## Crystals that contain tantalum compared by effective hole masses

Using SIESTA 5.4.2 and LDA, the effective hole masses were calculated for 17 crystals that contain tantalum, as listed in the table below. Each crystal structure had first been relaxed with PBE, and these calculations build on that. The mean atomic mass needs no calculation, since the formula alone fixes it.

```
crystal,structure,mean atomic mass (u),hole mass (mₑ)
TaN,I4_1md,97.5,0.17
TaPb2BiO6,Fm-3m,90.0,0.34
Ta3N5,Cmcm,76.6,0.53
TaSn2BiO6,Fm-3m,72.3,0.34
TaNbAl2Pb4O12,I4/mmm,67.4,0.48
TaNbAg2O6,R3,58.6,1.81
TaAg2AsO6,R-3,56.8,1.90
NaLiTaNbS6,R3,49.6,1.03
K3TaNb2O9,P4mm,41.9,1.64
Na2TaNbO6,C2,41.6,2.40
NaLiTaNbO6,C2,40.0,1.94
Li2TaNbO6,Amm2,38.4,3.07
Li2TaNbO6,R3,38.4,1.85
Li2TaNbO6,C2/m,38.4,1.60
TaNbH2O6,R3,37.2,1.04
Li2TaAsO6,R3,36.6,2.16
Li6TaNbO16,C2,23.8,8.75
```

Crystals with a higher mean atomic mass mostly have a smaller effective hole mass. It does not hold for TaAg2AsO6 and TaNbH2O6. Here the crystal with the higher mean atomic mass, TaAg2AsO6 (56.8 u against 37.2 u), is also the one whose effective hole mass is larger (1.90 mₑ against 1.04 mₑ). Na2TaNbO6 and Li2TaNbO6 (R3) are a further exception. Na2TaNbO6 has the higher mean atomic mass (41.6 u against 38.4 u), yet its effective hole mass is larger (2.40 mₑ against 1.85 mₑ). Looking at the effective hole mass, TaN is at the low end of the table with 0.17 mₑ and Li6TaNbO16 at the high end with 8.75 mₑ.